Crystals of space group P-4m2 that contain tellurium compared by lattice parameter a, Poisson's ratio and transverse speed of sound

The lattice parameter a, Poisson's ratio and transverse speed of sound listed here for 13 crystals of space group P-4m2 that contain tellurium are calculated values (MACE-MPA-0, MACE 0.3.16).

```json
[
  {"crystal": "Ga3CuP2Te2", "a (Å)": 4.05, "Poisson's ratio": 0.297, "transverse speed of sound (km/s)": 2.379},
  {"crystal": "Al3CuP2Te2", "a (Å)": 4.06, "Poisson's ratio": 0.316, "transverse speed of sound (km/s)": 2.657},
  {"crystal": "ZnCoTe2", "a (Å)": 4.26, "Poisson's ratio": 0.292, "transverse speed of sound (km/s)": 1.864},
  {"crystal": "ZnHgTeS", "a (Å)": 4.27, "Poisson's ratio": 0.366, "transverse speed of sound (km/s)": 1.431},
  {"crystal": "CdCoTe2", "a (Å)": 4.43, "Poisson's ratio": 0.338, "transverse speed of sound (km/s)": 1.493},
  {"crystal": "CdHgTeS", "a (Å)": 4.45, "Poisson's ratio": 0.345, "transverse speed of sound (km/s)": 1.449},
  {"crystal": "Mg4Te3Se", "a (Å)": 4.49, "Poisson's ratio": 0.346, "transverse speed of sound (km/s)": 1.934},
  {"crystal": "CdFeTe2", "a (Å)": 4.51, "Poisson's ratio": 0.350, "transverse speed of sound (km/s)": 1.593},
  {"crystal": "TlCuTe2", "a (Å)": 4.53, "Poisson's ratio": 0.371, "transverse speed of sound (km/s)": 1.252},
  {"crystal": "Cd2TeSe", "a (Å)": 4.55, "Poisson's ratio": 0.343, "transverse speed of sound (km/s)": 1.536},
  {"crystal": "MnCdTe2", "a (Å)": 4.61, "Poisson's ratio": 0.347, "transverse speed of sound (km/s)": 1.593},
  {"crystal": "Cs2K3NaTeO2", "a (Å)": 5.74, "Poisson's ratio": 0.309, "transverse speed of sound (km/s)": 1.618},
  {"crystal": "Cs2K3CuTeO2", "a (Å)": 5.83, "Poisson's ratio": 0.312, "transverse speed of sound (km/s)": 1.621}
]
```

Sorting by Poisson's ratio roughly reverses the order by transverse speed of sound, with lower transverse speeds of sound mostly among crystals of higher Poisson's ratio. Not every pair fits. Although the Poisson's ratio of Al3CuP2Te2 is higher than that of ZnCoTe2 (0.316, 0.292), its transverse speed of sound, 2.657 km/s, is higher than the 1.864 km/s of ZnCoTe2. No crystal in the table exceeds TlCuTe2 in Poisson's ratio (0.371), and none falls below ZnCoTe2 (0.292).